In this exercise we work with 6 crystals of space group I4_1/a that contain oxygen, whose volume per atom, Poisson's ratio and elastic constant C44 were computed at the MACE-MPA-0 level in MACE 0.3.16.

<table>
<tr><th>crystal</th><th>volume per atom (Å³)</th><th>Poisson's ratio</th><th>C44 (GPa)</th></tr>
<tr><td>K2Si2O5</td><td>16.85</td><td>0.3261</td><td>30</td></tr>
<tr><td>BaTeO4</td><td>17.96</td><td>0.3133</td><td>23</td></tr>
<tr><td>ScAsO4</td><td>10.81</td><td>0.3339</td><td>37</td></tr>
<tr><td>Au2PbO4</td><td>14.60</td><td>0.2871</td><td>33</td></tr>
<tr><td>CeAsO4</td><td>13.27</td><td>0.3363</td><td>43</td></tr>
<tr><td>NbO2</td><td>12.21</td><td>0.3533</td><td>71</td></tr>
</table>

Next, set elastic constant C44 against volume per atom. On the whole, the crystals with a higher elastic constant C44 are those with a smaller volume per atom. Against the tendency, CeAsO4 combines a higher elastic constant C44 than ScAsO4 (43 GPa against 37 GPa) with a volume per atom that is larger (13.27 Å³ against 10.81 Å³). The elastic constant C44 ranges from 23 GPa for BaTeO4 up to 71 GPa for NbO2.